**Calculated defect formation energy, outward shift of the neighbours and maximum shift of a host atom for point defects in crystals that contain ruthenium**

Listed below are 10 point defects in crystals that contain ruthenium together with their defect formation energy, outward shift of the neighbours and maximum shift of a host atom, each obtained from a PET-MAD-S 1.6 calculation in UPET.

```
crystal    crystal structure                                                       defect  defect formation energy (eV)  mean outward shift of neighbours (Å)  max. shift of a host atom (Å)
IrRu                  P4/mmm                                 Ir vacancy, cell of 31 atoms                          2.50                                -0.025                           0.04
TaRuN                 P4/nmm                          Ta-on-Ru antisite, cell of 24 atoms                         -1.49                                -0.053                           0.06
Al2Cu3Ru3               R-3m  Ru-on-Cu antisite (next to 2 Cu and 6 Ru), cell of 32 atoms                          0.69                                 0.027                           0.08
NbAlRu2              Heusler                                 Ru vacancy, cell of 31 atoms                          2.21                                -0.054                           0.08
RuSi               CsCl type                                 Ru vacancy, cell of 31 atoms                          1.05                                -0.093                           0.09
AlRu               CsCl type                          Al-on-Ru antisite, cell of 32 atoms                          1.49                                 0.103                           0.10
GaRu3               P6_3/mmc                          Ga-on-Ru antisite, cell of 24 atoms                         -0.50                                 0.010                           0.12
AlRhRu                  I4mm                                 Rh vacancy, cell of 26 atoms                          1.88                                -0.013                           0.12
Al6Cu2Ru               P-3m1                          Al-on-Ru antisite, cell of 36 atoms                          1.52                                 0.122                           0.13
RuO2                P4_2/mnm                                 Ru vacancy, cell of 23 atoms                          4.01                                 0.178                           0.23
```

Taken as a whole, the table suggests that a larger outward shift of the neighbours usually accompanies a larger maximum shift of a host atom. The Ru vacancy in RuSi and the Ir vacancy in IrRu illustrate an exception: the maximum shift of a host atom of the Ru vacancy in RuSi (0.09 Å) is larger than that of the Ir vacancy in IrRu (0.04 Å), but the outward shift of the neighbours of the Ru vacancy in RuSi (-0.093 Å) is smaller than that of the Ir vacancy in IrRu (-0.025 Å).

The defects are neutral, and their energies are for atoms exchanged with the pure elements.